Listed in this table are 7 crystals that contain indium, together with their formation energy, mean nearest-neighbour distance and density. All values were calculated with PET-OMat-S using UPET.

<table>
<tr><th>crystal</th><th>formation energy (eV/atom)</th><th>mean nearest-neighbour distance (Å)</th><th>density (g/cm³)</th></tr>
<tr><td>Y3Sc4InN8 (Pm)</td><td>-1.57</td><td>2.289</td><td>5.396</td></tr>
<tr><td>Al2GaInN4 (P3m1)</td><td>-0.77</td><td>1.947</td><td>5.012</td></tr>
<tr><td>ScGaInN3 (P3m1)</td><td>-0.54</td><td>2.230</td><td>6.562</td></tr>
<tr><td>ZnGaInTe4 (I-4)</td><td>-0.39</td><td>2.708</td><td>5.409</td></tr>
<tr><td>AlGa3In2N6 (C2/m)</td><td>-0.06</td><td>2.118</td><td>7.104</td></tr>
<tr><td>AlIn3N4 (C2/m)</td><td>-0.02</td><td>2.171</td><td>7.400</td></tr>
<tr><td>GaIn2SbP2 (I4mm)</td><td>0.13</td><td>2.643</td><td>5.852</td></tr>
</table>

The highest density in the table belongs to AlIn3N4 (7.400 g/cm³). The lowest is that of Al2GaInN4 (5.012 g/cm³). As a rule, the formation energy and the density rise together in this table, although individual crystals may depart from this. An exception is found in GaIn2SbP2 and AlGa3In2N6. The formation energy of GaIn2SbP2 is higher (0.13 eV/atom against -0.06 eV/atom), but its density, at 5.852 g/cm³, is lower than that of AlGa3In2N6, at 7.104 g/cm³.